### Computed defect formation energy and density of states near the Fermi level for osmium vacancies in crystals that contain osmium

The table lists the defect formation energy and density of states near the Fermi level of 9 osmium vacancies in crystals that contain osmium, calculated with PBEsol in VASP.

<table>
<tr><th>crystal</th><th>crystal structure</th><th>defect</th><th>defect formation energy (eV)</th><th>DOS within 0.4 eV of the Fermi level (states/eV per atom)</th></tr>
<tr><td>OsMo3</td><td>Pm-3n</td><td>Os vacancy, cell of 31 atoms</td><td>3.310</td><td>0.960</td></tr>
<tr><td>UOs2Si2</td><td>I4/mmm</td><td>Os vacancy, cell of 29 atoms</td><td>1.839</td><td>1.182</td></tr>
<tr><td>TiOs</td><td>CsCl type</td><td>Os vacancy, cell of 31 atoms</td><td>2.705</td><td>0.296</td></tr>
<tr><td>LaOs4As12</td><td>Im-3</td><td>Os vacancy, cell of 33 atoms</td><td>2.551</td><td>0.196</td></tr>
<tr><td>Os</td><td>hcp</td><td>Os vacancy, +1.5% biaxial strain in the (0001) plane, cell of 35 atoms</td><td>3.580</td><td>0.653</td></tr>
<tr><td>OsB2</td><td>Pmmn</td><td>Os vacancy, cell of 23 atoms</td><td>3.326</td><td>0.239</td></tr>
<tr><td>TiOsP</td><td>P-62m</td><td>Os vacancy, cell of 26 atoms</td><td>0.797</td><td>0.615</td></tr>
<tr><td>K2OsBr6</td><td>Fm-3m</td><td>Os vacancy, cell of 35 atoms</td><td>3.072</td><td>0.676</td></tr>
<tr><td>OsO2</td><td>rutile</td><td>Os vacancy, cell of 23 atoms</td><td>-1.539</td><td>0.616</td></tr>
</table>

- The Os vacancy in Os has the highest defect formation energy in the table, at 3.580 eV, and the Os vacancy in OsO2 the lowest, at -1.539 eV.
- Across these crystals, knowing the defect formation energy tells little about the density of states near the Fermi level.
- A close match in defect formation energy (3.310 eV for the Os vacancy in OsMo3, 3.326 eV for the Os vacancy in OsB2) comes with a clear difference in density of states near the Fermi level (0.960 states/eV per atom for the Os vacancy in OsMo3, 0.239 states/eV per atom for the Os vacancy in OsB2).

Defect energies here are for neutral defects, with the pure elements as the reference for added or removed atoms.